**Computed mean nearest-neighbour distance and surface energy, films with (0001) faces**

The following table holds calculated mean nearest-neighbour distance and surface energy for 10 films with (0001) faces. We run all calculations with EAM in LAMMPS.

```
crystal,crystal structure,film,mean nearest-neighbour distance (Å),surface energy (J/m²)
Al(0001),P6_3/mmc,16.6 Å,2.831,0.86
TiW4(0001),R-3m,13.8 Å,2.704,3.30
W2Mo5(0001),R-3m,6.3 Å,2.670,2.73
WMo2(0001),CdI2 type,5.4 Å,2.651,2.88
Cu(0001),P6_3/mmc,10.5 Å,2.537,1.17
Au(0001),hcp,9.6 Å,2.778,1.19
WMo3(0001),R-3m,4.6 Å,2.613,2.94
Fe3Ni2(0001),R-3m,12.3 Å,2.430,1.99
W3Mo(0001),R-3m,3.7 Å,2.647,2.88
NiPt2(0001),CdI2 type,6.5 Å,2.508,2.44
```

The surface energy ranges from 0.86 J/m² for Al(0001) to 3.30 J/m² for TiW4(0001). Across the table, surface energy and mean nearest-neighbour distance vary without a clear pattern between them.